Minimum optical phonon frequency and effective hole mass of crystals of space group R-3m

For 17 crystals of space group R-3m, the table gives minimum optical phonon frequency and effective hole mass. The values come from PBE calculations run in Quantum ESPRESSO 7.5.

| crystal | min. optical phonon at Γ (cm⁻¹) | hole mass (mₑ) |
|---|---|---|
| KAsO2 | −218 | 2.28 |
| RbBiO2 | −76 | 1.93 |
| BaMgC2O6 | −84 | 1.90 |
| KLi6BiO6 | 78 | 1.73 |
| CsBiO2 | −96 | 1.59 |
| PtSn3S8 | 68 | 1.58 |
| CsNaCl2 | 69 | 1.42 |
| MgCN2 | 248 | 1.23 |
| CaCN2 | 236 | 0.88 |
| Ca2PI | 61 | 0.69 |
| ZnSiN2 | 78 | 0.68 |
| YGaN2 | 77 | 0.67 |
| ZnGeN2 | 72 | 0.64 |
| Cu3AgO2 | 80 | 0.55 |
| ScAlN2 | 205 | 0.49 |
| Y2ScAlN4 | 99 | 0.41 |
| BaMgSe2 | 89 | 0.36 |

At the top of the range in minimum optical phonon frequency stands MgCN2 with 248 cm⁻¹. At the bottom stands KAsO2 with −218 cm⁻¹. As a rule, the entries with a higher minimum optical phonon frequency are those with a smaller effective hole mass. KLi6BiO6 and Ca2PI go against this: KLi6BiO6 has the higher minimum optical phonon frequency of the two (78 cm⁻¹ against 61 cm⁻¹), yet its effective hole mass is larger, 1.73 mₑ against 0.69 mₑ. Averaged over the 6 crystals that contain oxygen, the minimum optical phonon frequency is −53 cm⁻¹. The remaining crystals average 118 cm⁻¹.

The table gives the phonon frequencies. Imaginary frequencies are written with a minus sign, and their presence means this form of the structure is not stable.